Distance to the site's neighbours, change in volume per atom and maximum gap near the Fermi level of aluminium-doped crystals

Here you will find 9 aluminium-doped crystals, each with its distance to the site's neighbours, change in volume per atom and maximum gap near the Fermi level as calculated in tblite at the GFN1-xTB level.

```
crystal   crystal structure                                                               defect  mean distance to neighbours (Å)  change in volume (%)  max. gap near the Fermi level (eV)
TiO2               P4_2/mnm  Al-doped, +1.2% biaxial strain in the (001) plane, cell of 24 atoms                            1.950                  -0.4                                1.63
MoSeS                 P-6m2                                           Al-doped, cell of 24 atoms                            2.418                   0.1                                0.37
GeC                    P3m1                                           Al-doped, cell of 30 atoms                            2.046                   0.3                                2.81
Si7Ge8Sn                 Cm                                           Al-doped, cell of 32 atoms                            2.490                   0.4                                0.25
SiGe               wurtzite                                           Al-doped, cell of 36 atoms                            2.508                   0.5                                0.38
Si4SnC5                  Cm                                           Al-doped, cell of 30 atoms                            2.051                   0.9                                1.84
Si5SnC6                  Cm                                           Al-doped, cell of 24 atoms                            2.035                   1.0                                2.63
TiSi4C5                  Cm                                           Al-doped, cell of 30 atoms                            2.066                   1.0                                0.88
BN                 wurtzite                                           Al-doped, cell of 48 atoms                            1.787                   3.5                                6.79
```

Of all the crystals listed, Al-doped BN comes out with the largest maximum gap near the Fermi level (6.79 eV), while Al-doped Si7Ge8Sn has the smallest (0.25 eV). Crystals with a larger distance to the site's neighbours mostly have a smaller maximum gap near the Fermi level. Al-doped GeC does not fit this tendency. Its distance to the site's neighbours is larger than that of Al-doped TiO2 (2.046 Å against 1.950 Å), yet its maximum gap near the Fermi level is larger (2.81 eV against 1.63 eV).